## Transverse speed of sound and longitudinal speed of sound across crystals that contain copper

Below you'll find 15 crystals that contain copper with their transverse speed of sound and longitudinal speed of sound. These are calculated values. The method was PET-MAD-S 1.6, run in UPET.

| crystal | structure | transverse speed of sound (km/s) | longitudinal speed of sound (km/s) |
|---|---|---|---|
| CuAgSn | I4/mmm | 1.28 | 3.344 |
| InCu2Au | P4/mmm | 1.63 | 3.598 |
| LuCdCuAs2 | P3m1 | 1.80 | 3.589 |
| TaCu3S4 | I-42m | 1.90 | 4.432 |
| GaCuTe2 | R3m | 1.97 | 3.718 |
| GaCuTe2 | I4_1/amd | 2.03 | 3.761 |
| CuAg3 | Cu3Au type | 2.12 | 3.948 |
| Cu3Ag | Cu3Au type | 2.17 | 4.366 |
| InCu3 | Cu3Au type | 2.23 | 4.368 |
| Cu2PtO4 | I4_1/a | 2.33 | 4.728 |
| CuPtIrRu | P3m1 | 2.53 | 4.780 |
| AlCuRu2 | Heusler | 2.99 | 5.857 |
| NbAl3Cu3Mo | Pm | 3.12 | 5.806 |
| Ti2AlCu | P2_1/m | 3.17 | 5.898 |
| Al2Cu | antifluorite | 3.97 | 6.774 |

Crystals with a higher longitudinal speed of sound mostly have a higher transverse speed of sound as well. It is a tendency, not a strict rule. TaCu3S4 is one case that doesn't fit. Its longitudinal speed of sound of 4.432 km/s is higher than the 3.948 km/s of CuAg3. Its transverse speed of sound of 1.90 km/s is lower than the 2.12 km/s of CuAg3. For longitudinal speed of sound, Al2Cu is at the top with 6.774 km/s. CuAgSn is at the bottom with 3.344 km/s. For the 4 crystals that contain aluminium, I get a mean longitudinal speed of sound of 6.084 km/s. The remaining ones give 4.057 km/s.